### Crystals of space group P3m1: elastic constant C44, lattice parameter a and band gap

The values in the table come from LDA calculations in VASP and give the elastic constant C44, lattice parameter a and band gap of 13 crystals of space group P3m1.

| crystal | C44 (GPa) | a (Å) | band gap (eV) |
|---|---|---|---|
| CaZnO2 | 19 | 3.4613 | 1.6 |
| YScInN3 | 95 | 3.2980 | 1.1 |
| ZnSiN2 | 78 | 3.0234 | 0.9 |
| Sc2Al3GaN6 | 146 | 2.9770 | 0.9 |
| Zn2CdSe3 | 21 | 4.0358 | 0.7 |
| YScGaN3 | 86 | 3.2073 | 0.7 |
| B6Sb5P | 85 | 3.6068 | 0.5 |
| Zn2TeSe | 22 | 4.0902 | 0.4 |
| YScAlN3 | 133 | 3.1567 | 0.1 |
| Ni2PdPtSi2 | 58 | 3.8526 | 0.0 |
| In2AsP | 25 | 4.1834 | 0.0 |
| HfMoCN | 160 | 2.9791 | 0.0 |
| Ga3As2N | 42 | 3.7102 | 0.0 |

On the whole, the lattice parameter a falls as the elastic constant C44 rises, with some exceptions. An exception is YScInN3: its elastic constant C44 of 95 GPa is higher than that of ZnSiN2 (78 GPa), while its lattice parameter a of 3.2980 Å is larger than that of ZnSiN2 (3.0234 Å). Ni2PdPtSi2 and CaZnO2 form a further exception: Ni2PdPtSi2 has the higher elastic constant C44 (58 GPa against 19 GPa), yet its lattice parameter a of 3.8526 Å is larger than the 3.4613 Å of CaZnO2. HfMoCN has the highest elastic constant C44 in the table, 160 GPa, and CaZnO2 has the lowest, 19 GPa. Splitting the table, we find a mean elastic constant C44 of 106 GPa for the 7 crystals that contain nitrogen and of 38 GPa for the rest.